The table lists the effective hole mass and effective electron mass of 12 crystals of space group Pm, calculated with mBJ in VASP 6.6.1. All structures come from an earlier relaxation with r2SCAN. Unlike the other columns, the mean atomic mass follows directly from the formula.

```
crystal	hole mass (mₑ)	electron mass (mₑ)	mean atomic mass (u)
Zn5HgSe6	0.453	0.179	83.44
CaCdBi4O12	2.301	0.692	65.58
Zn4SeS3	0.594	0.252	54.58
MgCd3O4	1.085	0.338	53.19
MgZnCd2O4	1.178	0.346	47.31
Al6As5P	0.328	0.350	47.29
ScAl3In4N8	0.852	0.271	43.58
Mg3Zn5O8	1.305	0.396	32.99
Al3GaPN3	0.462	0.284	27.96
YScAl4N6	0.803	0.627	27.15
KNaH2S2	1.596	0.680	21.37
Sc2Al3B3N8	1.450	1.716	19.71
```

Of the crystals listed, CaCdBi4O12 has the largest effective hole mass, at 2.301 mₑ, and Al6As5P the smallest, at 0.328 mₑ. A larger effective hole mass mostly goes with a larger effective electron mass. One exception is ScAl3In4N8. It has a larger effective hole mass than Al6As5P, 0.852 mₑ against 0.328 mₑ, but a smaller effective electron mass, 0.271 mₑ against 0.350 mₑ. Averaged over the 4 crystals that contain oxygen, the effective hole mass is 1.467 mₑ, against 0.817 mₑ for the rest.